# Films with (10-10) faces: calculated surface energy and mean nearest-neighbour distance

For 13 films with (10-10) faces, the surface energy and mean nearest-neighbour distance listed in the table are results of calculations carried out with LAMMPS at the MEAM level.

```
crystal,crystal structure,film,surface energy (J/m²),mean nearest-neighbour distance (Å)
Y(10-10),hcp,9.3 Å,1.585,3.5840
CaMg2(10-10),P6_3/mmc,5.4 Å,0.671,3.1745
MgAl(10-10),R-3m,7.0 Å,0.661,2.8680
Ir(10-10),hcp,14.3 Å,2.863,2.7088
FePd(10-10),R-3m,6.3 Å,1.954,2.5713
CuPt(10-10),R-3m,6.3 Å,1.709,2.5499
CoPd(10-10),R-3m,5.4 Å,2.002,2.5479
Al3Pt2(10-10),P-3m1,11.0 Å,1.546,2.5378
Cu5Pt(10-10),P-3m1,6.8 Å,1.397,2.5038
NiPd(10-10),P-3m1,7.0 Å,1.276,2.4997
NiCu(10-10),R-3m,3.6 Å,1.547,2.4458
FeCo8Ni3(10-10),P-31m,7.4 Å,2.110,2.4007
Al3CoNi2(10-10),P-3m1,7.0 Å,1.625,2.3815
```

Al3CoNi2(10-10) has the smallest mean nearest-neighbour distance in the table, 2.3815 Å, whereas that of Y(10-10), 3.5840 Å, is the largest. No consistent connection between the surface energy and the mean nearest-neighbour distance emerges from these data.